Below are the calculated mean nearest-neighbour distance, formation energy and density of 13 crystals of space group P-62m. The calculations used PBE as implemented in VASP. The mean atomic mass in the table comes from the formula of each crystal rather than from the calculations.

| crystal | mean atomic mass (u) | mean nearest-neighbour distance (Å) | formation energy (eV/atom) | density (g/cm³) |
|---|---|---|---|---|
| La10Si3Ge3 | 105.7 | 3.123 | −0.63 | 5.8 |
| Zr10Al3P3 | 67.9 | 2.754 | −0.76 | 5.8 |
| KS | 35.6 | 2.675 | −0.94 | 1.9 |
| TiPdGe | 75.6 | 2.583 | −0.68 | 7.9 |
| MnPdAs | 78.8 | 2.571 | −0.24 | 8.2 |
| Ag6Si2B | 79.4 | 2.552 | 0.39 | 8.2 |
| Ti3Co3Si2Ge | 49.9 | 2.418 | −0.71 | 6.2 |
| Ag4Te6CO | 102.1 | 2.415 | 0.22 | 6.8 |
| Co2NiIrAs2 | 86.4 | 2.382 | −0.04 | 10.9 |
| Ru6Si2B | 74.8 | 2.350 | −0.26 | 9.9 |
| TaC | 96.5 | 2.171 | −0.15 | 13.1 |
| TaNb3V2N6 | 53.8 | 2.165 | −1.14 | 8.7 |
| NbAlWN3 | 57.6 | 1.960 | −0.65 | 8.8 |

There is a general tendency for a larger mean nearest-neighbour distance to go with a lower density. A departure from this pattern is seen for Co2NiIrAs2 and TaNb3V2N6. Their mean nearest-neighbour distances are 2.382 Å and 2.165 Å, so Co2NiIrAs2 has the larger mean nearest-neighbour distance, but the densities are 10.9 g/cm³ and 8.7 g/cm³, so the density of Co2NiIrAs2 is higher. Of all the entries, TaC reaches the highest density and KS the lowest, with 13.1 g/cm³ and 1.9 g/cm³ respectively.